### Computed density of states near the Fermi level and mean nearest-neighbour distance for crystals that contain silicon

Here are the calculated density of states near the Fermi level and mean nearest-neighbour distance of 19 crystals that contain silicon. Method: r2SCAN, run in GPAW.

```
crystal        structure  DOS within 0.2 eV of the Fermi level (states/eV per atom)  mean nearest-neighbour distance (Å)
ZrSiGe              F222                                                       0.32                                 2.69
TaSiC             P3_212                                                       0.32                                 2.32
TiVSi4              F222                                                       0.31                                 2.49
HfCoNiSi2           Cccm                                                       0.52                                 2.36
HgPtSi      half-Heusler                                                       0.47                                 2.67
Ti2SiGe3              C2                                                       0.33                                 2.60
ZrHfSi2           P4/mmm                                                       0.22                                 2.69
ZrWSi2Ge2             C2                                                       0.21                                 2.57
NiPtIr2Si4            Pm                                                       0.21                                 2.38
V2SiP2S2           P-6m2                                                       0.46                                 2.34
CoNiPdSi6           P3m1                                                       0.16                                 2.31
Zr2SiC              Pmmn                                                       0.23                                 2.38
TiNbWSi6              P2                                                       0.33                                 2.53
MoSi2             I4/mmm                                                       0.07                                 2.59
WSiC2             Pmc2_1                                                       0.29                                 1.91
NbSi3Ge3C            R3m                                                       0.49                                 2.12
TaSi3C4             P3m1                                                       0.28                                 1.93
CoSi           rock salt                                                       0.67                                 2.32
ZrSi3Ge3C           P3m1                                                       0.06                                 2.24
```

Of all crystals here, CoSi has the highest density of states near the Fermi level (0.67 states/eV per atom) and ZrSi3Ge3C the lowest density of states near the Fermi level (0.06 states/eV per atom). We see no clear link between the mean nearest-neighbour distance and the density of states near the Fermi level here. The 3 crystals that contain cobalt have a mean density of states near the Fermi level of 0.45 states/eV per atom. For the others, the mean is 0.29 states/eV per atom. HfCoNiSi2 and Zr2SiC have nearly the same mean nearest-neighbour distance (2.36 Å and 2.38 Å). Their density of states near the Fermi level differs clearly: 0.52 states/eV per atom against 0.23 states/eV per atom.